A table of films with (100) faces that contain boron with their surface energy and density of states near the Fermi level

The following table collects the surface energy and density of states near the Fermi level for 8 films with (100) faces that contain boron. Every entry comes from a calculation with PBE in GPAW.

```
crystal       crystal structure   film  surface energy (J/m²)  DOS within 0.2 eV of the Fermi level (states/eV per atom)
YNi2B2C(100)             I4/mmm  7.1 Å                    2.2                                                       0.49
TiNbB2(100)              Pmn2_1  7.7 Å                    3.3                                                       0.60
OsB2(100)                  Pmmn  8.7 Å                    2.4                                                       0.26
FeCoB2(100)              Pmn2_1  7.5 Å                    3.0                                                       0.62
Ir2B3(100)                 C2/m  5.2 Å                    1.6                                                       0.30
B3AsN2(100)                C2/m  5.4 Å                    0.1                                                       0.08
ScNbB2(100)              Pmn2_1  6.3 Å                    2.6                                                       0.47
W4BO(100)                 I-4m2  6.5 Å                    1.9                                                       0.45
```

- If we sort by density of states near the Fermi level, FeCoB2(100) comes out on top with 0.62 states/eV per atom and B3AsN2(100) ends up last with 0.08 states/eV per atom.
- In most rows, the density of states near the Fermi level is higher when the surface energy is higher. This is a tendency rather than a strict rule.
- An exception appears with OsB2(100) and W4BO(100). Although OsB2(100) has the higher surface energy (2.4 J/m² against 1.9 J/m²), its density of states near the Fermi level of 0.26 states/eV per atom is lower than the 0.45 states/eV per atom of W4BO(100).